This table collects change in volume per atom and distance to the site's neighbours for 19 point defects in crystals that contain calcium, all obtained from CHGNet 0.3.0 calculations in the chgnet package.

\begin{tabular}{lrrrr}
\hline
crystal & crystal structure & defect & change in volume (\%) & mean distance to neighbours (Å) \\
\hline
CaZnO2 & P3m1 & 16.7\% Cl & 10.745 & 2.595 \\
CaCd5O6 & C2/m & S-doped, cell of 24 atoms & 5.001 & 2.594 \\
CaTiO3 & Pnma & S-doped, cell of 40 atoms & 4.845 & 2.321 \\
CaMo2PbO8 & I-4 & 3.12\% Cl & 2.631 & 2.457 \\
CaCo2As2 & I4/mmm & 25\% Cu & 2.384 & 2.434 \\
CaRuO3 & Pnma & S-doped, cell of 40 atoms & 2.219 & 2.223 \\
CaCd2P2 & P-3m1 & Se-doped, cell of 30 atoms & 1.199 & 2.947 \\
CaSi2 & R-3m & Sr-doped, cell of 24 atoms & 1.102 & 3.131 \\
CaTa4O11 & P6\_322 & Hf-doped, cell of 32 atoms & 0.920 & 2.083 \\
Ca4Te3Se & Pm-3m & Pb-doped, cell of 32 atoms & 0.857 & 3.243 \\
Sr2CaTeO6 & P2\_1/c & 8.33\% N & 0.764 & 2.010 \\
BaCa2S3 & P-3m1 & Br-doped, cell of 24 atoms & 0.415 & 3.054 \\
CaF2 & fluorite & Na-doped, cell of 24 atoms & 0.369 & 2.488 \\
CaAl2Si2 & P-3m1 & Ge-doped, cell of 30 atoms & 0.132 & 2.573 \\
CaPd2Ge2 & I4/mmm & 10\% Ga & 0.126 & 2.540 \\
CaGaN & P4/nmm & 25\% Zn & -0.319 & 1.902 \\
CaGaGeH & P3m1 & Zn-doped, cell of 36 atoms & -0.683 & 1.708 \\
CaPdF6 & R-3 & Sc-doped, cell of 32 atoms & -0.692 & 2.067 \\
Ca3SnO & Pm-3m & P-doped, cell of 40 atoms & -1.746 & 3.361 \\
\hline
\end{tabular}

Of all entries, CaZnO2 with 16.7% Cl has the largest change in volume per atom (10.745 %). The smallest belongs to P-doped Ca3SnO (-1.746 %). The change in volume per atom does not follow the distance to the site's neighbours in any clear way here. Mean change in volume per atom: 3.172 % for the 8 crystals that contain oxygen, 0.445 % for the rest.